For 7 crystals of space group P4/mmm that contain palladium we have calculated the elastic constant C33, elastic constant C12, Young's modulus and mean nearest-neighbour distance with EAM, using LAMMPS, and the results are collected in the following table.

\begin{tabular}{lrrrr}
\hline
crystal & C33 (GPa) & C12 (GPa) & Young's modulus (GPa) & mean nearest-neighbour distance (Å) \\
\hline
Fe2CoNi4Pd & 180.9 & 70.5 & 152.6 & 2.516 \\
Fe5Co2Pd3 & 171.3 & 119.1 & 130.8 & 2.532 \\
FePd3 & 209.2 & 124.3 & 147.9 & 2.657 \\
MgAuPd6 & 180.9 & 137.1 & 96.5 & 2.766 \\
Fe6CoPd5 & 180.5 & 146.1 & 137.7 & 2.618 \\
TiFePd6 & 193.6 & 151.0 & 119.6 & 2.717 \\
Fe8Co7Pd & 200.5 & 168.9 & 171.4 & 2.462 \\
\hline
\end{tabular}

The mean nearest-neighbour distance spans a range from 2.462 Å for Fe8Co7Pd up to 2.766 Å for MgAuPd6. Crystals with a higher Young's modulus tend to have a smaller mean nearest-neighbour distance, though the rule is not without exceptions. Compare FePd3 with Fe5Co2Pd3. The Young's modulus is 147.9 GPa for FePd3 and 130.8 GPa for Fe5Co2Pd3, so that of FePd3 is higher. Even so, the mean nearest-neighbour distance of FePd3, 2.657 Å, is larger than that of Fe5Co2Pd3, 2.532 Å.